The numbers below are calculated, not measured: change in volume per atom and distance to the site's neighbours for 16 bismuth-doped crystals, obtained with SevenNet-l3i5+D3(BJ) in SevenNet.

| crystal | crystal structure | defect | change in volume (%) | mean distance to neighbours (Å) |
|---|---|---|---|---|
| SnSe2 | CdI2 type | Bi-doped, cell of 27 atoms | -0.997 | 2.88 |
| Sn2Sb2Te5 | Cm | Bi-doped, cell of 36 atoms | -0.579 | 3.20 |
| SnPbI4 | R-3m | Bi-doped, cell of 24 atoms | -0.236 | 3.13 |
| Se | P3_121 | Bi-doped, cell of 27 atoms | 1.034 | 2.78 |
| Cu2ZnSnSe4 | I-4 | Bi-doped, cell of 32 atoms | 1.048 | 2.76 |
| In2TeSe | R3m | Bi-doped, cell of 28 atoms | 1.145 | 2.92 |
| WMoTeS3 | P3m1 | Bi-doped, cell of 24 atoms | 1.231 | 2.98 |
| ZrHf3Se5S3 | P3m1 | Bi-doped, cell of 36 atoms | 1.477 | 2.78 |
| MgZn2CdS4 | Amm2 | Bi-doped, cell of 32 atoms | 2.290 | 2.73 |
| Cu2HgSiSe4 | I-4 | Bi-doped, cell of 32 atoms | 3.257 | 2.74 |
| Sr2HfTiO6 | I4/m | Bi-doped, cell of 40 atoms | 3.430 | 2.18 |
| PtSeS | P3m1 | Bi-doped, cell of 24 atoms | 3.570 | 2.80 |
| ZnBeO2 | I-42d | Bi-doped, cell of 32 atoms | 3.591 | 2.22 |
| CaF2 | Pnma | Bi-doped, cell of 24 atoms | 3.885 | 2.51 |
| ZrGe3O8 | Immm | Bi-doped, cell of 24 atoms | 6.428 | 2.17 |
| GeO2 | P4_2/mnm | Bi-doped, cell of 24 atoms | 7.297 | 2.14 |

Of all the entries, Bi-doped SnSe2 has the smallest change in volume per atom (-0.997 %), while Bi-doped GeO2 has the largest (7.297 %). As a rough rule, crystals with a larger change in volume per atom here tend to have a smaller distance to the site's neighbours, though not in every case.

Bi-doped WMoTeS3 and Bi-doped Se go against the trend. The change in volume per atom is larger for Bi-doped WMoTeS3 (1.231 % versus 1.034 %), but the distance to the site's neighbours of Bi-doped WMoTeS3 (2.98 Å) is larger than that of Bi-doped Se (2.78 Å). Splitting the table helps here: 4 crystals contain oxygen, with a mean change in volume per atom of 5.186 %, while the others average 1.427 %.